**Computed surface energy and electron affinity for films with (100) faces**

Here we report calculated surface energy and electron affinity for 16 films with (100) faces. All values come from r2SCAN calculations run in VASP 6.6.1.

```
crystal          crystal structure    film  surface energy (J/m²)  electron affinity (eV)
SrBrF(100)                  P4/nmm   8.3 Å                   0.51                   1.203
K2S3(100)                   Cmc2_1   7.2 Å                   0.29                   2.805
Sc2GaN3(100)                Cmc2_1  16.1 Å                   1.65                   1.676
Cd5Se4S(100)                  Imm2   4.3 Å                   0.32                   3.700
CuAsS(100)                    Pnma  22.5 Å                   0.45                   4.251
NaNiO2(100)                   C2/m  10.0 Å                   1.27                   5.581
Zn2CdSeS2(100)               I-4m2   9.9 Å                   0.47                   3.838
MgBi2O6(100)              P4_2/mnm   7.3 Å                   1.14                   7.051
GaIn2SbAs2(100)               Imm2   8.6 Å                   0.54                   3.827
BaTeS2(100)                P-42_1m  14.4 Å                   0.36                   3.994
InTlS2(100)                 I4/mcm  15.5 Å                   0.21                   4.719
TlS(100)                    I4/mcm   7.7 Å                   0.19                   4.359
Sc3InN4(100)                I4/mmm  11.3 Å                   1.21                   2.503
InCl(100)                     Cmcm   8.6 Å                   0.15                   3.288
AlGa2N3(100)                  Imm2   4.7 Å                   2.30                   3.868
HfSi4C5(100)                   I-4  10.6 Å                   3.79                   5.062
```

At the top end of the electron affinity values sits MgBi2O6(100) with 7.051 eV. At the bottom end is SrBrF(100) with 1.203 eV. The surface energy and the electron affinity do not appear to be related in any systematic way here. Of the crystals listed, 3 contain nitrogen. Their electron affinity averages 2.682 eV, against 4.129 eV for the remaining ones.